## Electron affinity, band gap and surface energy for a set of films with (100) faces

Each row gives one of 9 films with (100) faces. The columns hold the electron affinity, band gap and surface energy, as calculated with PBE in CP2K.

| crystal | crystal structure | film | electron affinity (eV) | band gap (eV) | surface energy (J/m²) |
|---|---|---|---|---|---|
| NaZnSb(100) | P4/nmm | 8.9 Å | 3.30 | 0.180 | 0.33 |
| Ba4In2Te2S5(100) | P4/mbm | 8.5 Å | 2.87 | 2.033 | 0.37 |
| SrBrF(100) | P4/nmm | 8.3 Å | 1.88 | 4.280 | 0.42 |
| ZrGeO4(100) | I-4m2 | 5.8 Å | 3.83 | 2.486 | 0.67 |
| GaIn2N3(100) | I-4m2 | 3.4 Å | 4.34 | 0.935 | 0.83 |
| Mg2Zn3O5(100) | C2/m | 10.2 Å | 4.01 | 1.189 | 0.98 |
| ZrO2(100) | P4_2/mnm | 12.3 Å | 4.02 | 3.634 | 1.05 |
| Si3Pb2C5(100) | C2 | 3.7 Å | 3.68 | 0.382 | 1.26 |
| YSc2Al2N5(100) | C2/m | 13.8 Å | 4.80 | 0.488 | 2.68 |

Crystals with a larger electron affinity mostly have a higher surface energy as well. The tendency has exceptions. Compare GaIn2N3(100) with Si3Pb2C5(100). The electron affinity of GaIn2N3(100) is larger, at 4.34 eV versus 3.68 eV. Its surface energy, at 0.83 J/m² versus 1.26 J/m², is lower all the same. NaZnSb(100) and SrBrF(100) form a further exception. NaZnSb(100) has the larger electron affinity, 3.30 eV against 1.88 eV, yet its surface energy is lower, 0.33 J/m² against 0.42 J/m². YSc2Al2N5(100) has the largest electron affinity in the table, at 4.80 eV. SrBrF(100) has the smallest, at 1.88 eV.